# Table of volume per atom and density for crystals of space group Immm

This table collects calculated volume per atom and density for 9 crystals of space group Immm. The method throughout is PBE, and the program is the unnamed code. The mean atomic mass needs no calculation of this kind, since it is fixed by the formula of each crystal.

```
crystal,mean atomic mass (u),volume per atom (Å³),density (g/cm³)
Tl,204.4,31.4,10.80
HfB,94.7,14.8,10.61
Ag,107.9,17.9,10.01
SnO2,50.2,11.3,7.36
Ga3BAs2,61.6,18.0,5.68
ZnS,48.7,18.1,4.46
MnSiO,33.0,13.6,4.04
Mg2GeN,33.8,16.5,3.40
RbBr,82.7,43.0,3.19
```

As a rule, crystals with a higher density also have a higher mean atomic mass, though the tendency is not strict. ZnS and RbBr show an exception. The density is higher for ZnS (4.46 g/cm³, against 3.19 g/cm³ for RbBr), yet the mean atomic mass of ZnS is lower: 48.7 u against 82.7 u.

The lower density of RbBr compared with ZnS, despite its heavier atoms, comes from the space each atom occupies: 43.0 Å³ for RbBr, against 18.1 Å³ for ZnS. Tl and HfB have nearly the same density (10.80 g/cm³ and 10.61 g/cm³), but clearly different mean atomic masses: 204.4 u and 94.7 u. Of the crystals listed, Tl has the highest density, at 10.80 g/cm³, and RbBr has the lowest density, at 3.19 g/cm³.